The table holds calculated density, band gap, effective hole mass and mean nearest-neighbour distance. It covers 7 crystals that contain silicon. The calculations used LDA in CP2K.

```
crystal  structure  density (g/cm³)  band gap (eV)  hole mass (mₑ)  mean nearest-neighbour distance (Å)
SiO2            C2              2.0           7.27             4.8                                1.609
Si2C3        I-4m2              3.3           1.12             0.6                                1.798
Si13C           R3              2.5           0.65             0.3                                2.172
Si11Ge          Cm              2.7           0.32             0.3                                2.331
Si13Sn          R3              2.8           0.53             0.2                                2.343
Si11Ge       P-4m2              2.7           0.46             0.2                                2.337
SiGe         P-6m2              4.1           0.33             0.2                                2.356
```

The largest band gap belongs to SiO2, at 7.27 eV. The smallest band gap belongs to Si11Ge (Cm), at 0.32 eV. As a rule, the mean nearest-neighbour distance is smaller where the band gap is larger. The rule is not strict. Compare Si13Sn and Si11Ge (Cm). The band gap of Si13Sn is larger: 0.53 eV against 0.32 eV. But its mean nearest-neighbour distance is larger: 2.343 Å against 2.331 Å.